# Effective hole mass and band gap for crystals that contain oxygen

The data cover 7 crystals that contain oxygen. Their effective hole mass and band gap were computed in VASP at the PBE level. Atomic positions and cells were relaxed beforehand with PBEsol.

```
crystal,hole mass (mₑ),band gap (eV)
LaTaSn2O6 (Pmm2),0.68,1.062
LiAsP3HO10 (C2),1.22,4.518
NbVAg6O8 (C2),1.33,0.955
InCu7O4 (C2/m),1.41,0.329
Sc2ReO5 (P4/n),1.73,0.696
HfO2 (Pca2_1),1.92,4.371
GeSb2O5 (Cmc2_1),2.35,2.242
```

These data show no clear dependence of the band gap on the effective hole mass. LiAsP3HO10 has the largest band gap, with 4.518 eV. InCu7O4 has the smallest, with 0.329 eV.